Calculated band gaps for crystals of 5 elements

For 8 crystals of 5 elements the table gives band gaps. The numbers were calculated with HSE06, run in VASP 6.6.1. The atoms sit where a prior r2SCAN relaxation put them. Mean atomic mass is read off the composition, so it is not a result of the runs.

\begin{tabular}{lrr}
\hline
crystal & mean atomic mass (u) & band gap (eV) \\
\hline
HfGa4Si2GeO14 (Cm) & 37 & 4.788 \\
ScAlGaIn3N6 (Cm) & 48 & 2.083 \\
LaLuYScO6 (R3) & 54 & 5.555 \\
NaHfTiBiO6 (F-43m) & 55 & 2.417 \\
AlGaIn2AsP3 (Cm) & 62 & 1.817 \\
Ge3Sb2Te3SeS2 (Cm) & 90 & 0.616 \\
Ag2HgSnTe2S2 (Fmm2) & 107 & 0.338 \\
CdAg2SnTe2Se2 (Fmm2) & 108 & 0.419 \\
\hline
\end{tabular}

On the whole, the crystals with a higher mean atomic mass are the ones with a smaller band gap. Take LaLuYScO6 and HfGa4Si2GeO14: the mean atomic mass is higher for LaLuYScO6 (54 u against 37 u), but the band gap is larger (5.555 eV against 4.788 eV). The largest band gap belongs to LaLuYScO6, at 5.555 eV, and the smallest band gap to Ag2HgSnTe2S2, at 0.338 eV.